Table of density and volume per atom for crystals of space group Cc

Each row gives the calculated density and volume per atom for one of 8 crystals of space group Cc. The calculations used GFN1-xTB, run in tblite.

| crystal | density (g/cm³) | volume per atom (Å³) |
|---|---|---|
| Al3GaP4 | 2.6 | 21.7 |
| GaAl3As4 | 4.2 | 22.2 |
| Ga3InAs4 | 5.3 | 24.3 |
| Si2GeN4 | 4.0 | 10.9 |
| SiC3 | 3.5 | 7.7 |
| SiSn | 4.7 | 25.8 |
| Ge3Sn | 6.0 | 23.4 |
| Si2Ge3Sn | 4.5 | 24.4 |

The highest density in the table belongs to Ge3Sn (6.0 g/cm³), the lowest to Al3GaP4 (2.6 g/cm³). The density and the volume per atom broadly increase together across the table. Compare Ge3Sn and SiSn. The density is higher for Ge3Sn (6.0 g/cm³) than for SiSn (4.7 g/cm³), while the volume per atom is smaller for Ge3Sn (23.4 Å³) than for SiSn (25.8 Å³). Dividing the mean atomic mass, in u, by the volume per atom, in Å³, gives the density. A factor of 1.6605 converts the result to g/cm³. For the 3 entries that contain tin, the mean density comes to 5.1 g/cm³. For the rest it is 3.9 g/cm³.